Below are the transverse speed of sound, entropy at 298 K and minimum optical phonon frequency of 18 crystals of space group I-42m. The calculations used PET-OMAD-S as implemented in UPET.

| crystal | transverse speed of sound (km/s) | entropy at 298 K (J/(K·mol of atoms)) | min. optical phonon at Γ (cm⁻¹) |
|---|---|---|---|
| Al4SbAs3 | 2.997 | 29.59 | 81.6 |
| GaAl3N4 | 5.253 | 12.24 | 249.6 |
| Cu2HgSiS4 | 2.271 | 32.02 | 42.9 |
| AlGa2InP4 | 3.123 | 27.58 | 79.1 |
| Li2ZnSnS4 | 2.380 | 27.48 | 88.4 |
| Cu2HgSiTe4 | 1.712 | 42.86 | 31.3 |
| Rb3VO8 | 1.975 | 27.53 | 40.0 |
| AlIn3Sb4 | 2.018 | 41.67 | 42.9 |
| ZnCu2GeS4 | 2.703 | 30.28 | 80.2 |
| AlIn3As4 | 2.254 | 37.03 | 51.6 |
| InB3P4 | 4.617 | 15.98 | 157.3 |
| Al3GaSb4 | 2.510 | 34.54 | 63.3 |
| In4AsP3 | 2.457 | 33.99 | 62.4 |
| In4SbP3 | 2.331 | 35.48 | 55.3 |
| Cu2HgSiSe4 | 1.903 | 38.77 | 33.7 |
| Cs2HgSnTe4 | 1.188 | 52.70 | 30.6 |
| In4BiP3 | 2.107 | 37.20 | 45.0 |
| Ga3InP4 | 2.981 | 28.96 | 77.5 |

Of all entries, GaAl3N4 has the highest minimum optical phonon frequency (249.6 cm⁻¹) and Cs2HgSnTe4 the lowest minimum optical phonon frequency (30.6 cm⁻¹). Compared pair by pair, the crystal whose transverse speed of sound is higher usually has the higher minimum optical phonon frequency too. Ga3InP4 and Li2ZnSnS4 run counter to this tendency. The transverse speed of sound of Ga3InP4 (2.981 km/s) exceeds that of Li2ZnSnS4 (2.380 km/s), whereas the minimum optical phonon frequency of Ga3InP4 (77.5 cm⁻¹) is lower than that of Li2ZnSnS4 (88.4 cm⁻¹). The minimum optical phonon frequency decreases at every step of the series Cu2HgSiS4 42.9 cm⁻¹, Cu2HgSiSe4 33.7 cm⁻¹, Cu2HgSiTe4 31.3 cm⁻¹, where only one element changes down a group.